## Copper interstitials compared by defect formation energy and maximum shift of a host atom

Calculations with PBEsol in the unnamed code supplied the defect formation energy and maximum shift of a host atom shown for the 14 copper interstitials in this table.

\begin{tabular}{lrrrr}
\hline
crystal & crystal structure & defect & defect formation energy (eV) & max. shift of a host atom (Å) \\
\hline
Ag10SbPS8 & Cm & Cu interstitial, cell of 41 atoms & 0.8 & 0.351 \\
Ga2InB2Sb5 & R3m & Cu interstitial, cell of 31 atoms & 1.2 & 0.630 \\
BaAlGeF & P4/nmm & Cu interstitial, cell of 33 atoms & 1.5 & 0.436 \\
ZrS2 & P2\_1/c & Cu interstitial, cell of 25 atoms & 0.2 & 0.252 \\
Cd3Te2Se & C2 & Cu interstitial, cell of 25 atoms & 1.1 & 1.194 \\
SiGe3 & P-4m2 & Cu interstitial, cell of 33 atoms & 1.7 & 0.057 \\
ZnCu2GeS4 & I-42m & Cu interstitial, cell of 33 atoms & 1.9 & 0.145 \\
AlGa3In4N8 & Cm & Cu interstitial, cell of 33 atoms & 3.5 & 0.696 \\
Th2Cu & I4/mcm & Cu interstitial, cell of 25 atoms & 1.8 & 0.764 \\
Al4CuPt & R-3m & Cu interstitial, cell of 25 atoms & -0.3 & 0.079 \\
Si9GeSn2 & P31m & Cu interstitial, cell of 37 atoms & 1.0 & 0.051 \\
Pb4TeSe3 & Pm-3m & Cu interstitial, cell of 33 atoms & 0.8 & 0.380 \\
Ag2Te & P2\_1/c & Cu interstitial, cell of 25 atoms & 0.9 & 0.289 \\
Ge & P6\_3/mmc & Cu interstitial, cell of 49 atoms & 1.6 & 0.036 \\
\hline
\end{tabular}

Whatever the defect formation energy, the maximum shift of a host atom varies without any evident dependence on it in this set. The defect formation energy ranges from -0.3 eV for the Cu interstitial in Al4CuPt to 3.5 eV for the Cu interstitial in AlGa3In4N8. All defects are treated as neutral, with energies given for atoms exchanged with the pure elements.